### Volume per atom, minimum optical phonon frequency and band gap in crystals of space group Fm-3m

Here are 15 crystals of space group Fm-3m, each with its volume per atom, minimum optical phonon frequency and band gap. None of these numbers is measured. They come from PBE calculations that I ran in CP2K.

```
crystal,volume per atom (Å³),min. optical phonon at Γ (cm⁻¹),band gap (eV)
Zr3Sn,22.36,123.48,0.000
Cs2SnBr6,39.45,22.32,1.207
KLaSn2O6,13.97,-242.02,0.627
Sr6BiPN2,27.81,-44.33,0.322
Rb2WCl6,29.57,43.56,0.000
Ba2TiTaO6,13.64,129.02,0.000
Sr2HfPbO6,14.95,-177.75,2.174
Ti3Sn,18.18,152.57,0.000
Ba2SnPbO6,15.98,-162.58,0.000
Ni3Sn,13.28,148.09,0.000
NiW3,14.92,100.13,0.000
Sr6BiSbN2,28.85,32.55,0.192
Ca2SbPO6,12.38,-218.47,2.005
Cs2AgAsCl6,29.74,48.31,1.266
Sr6BiAsN2,28.12,-31.94,0.301
```

The minimum optical phonon frequencies range from -242.02 cm⁻¹ for KLaSn2O6 up to 152.57 cm⁻¹ for Ti3Sn. Crystals with a higher minimum optical phonon frequency mostly turn out to have a smaller band gap. The rule does not hold for Cs2AgAsCl6 compared with Ba2SnPbO6. Its minimum optical phonon frequency is higher (48.31 cm⁻¹ versus -162.58 cm⁻¹), but its band gap is larger (1.266 eV versus 0.000 eV). Consider Sr6BiPN2 -44.33 cm⁻¹, Sr6BiAsN2 -31.94 cm⁻¹, Sr6BiSbN2 32.55 cm⁻¹. Each step swaps one element for the next one down its group, and each step brings a rise in minimum optical phonon frequency. The 5 crystals that contain oxygen have a mean minimum optical phonon frequency of -134.36 cm⁻¹, the others one of 59.47 cm⁻¹. Measured band gaps are usually larger than those calculated with PBE. Any minus sign in the phonon column should be read as an imaginary frequency, and I take it as a sign that the structure is unstable in this form.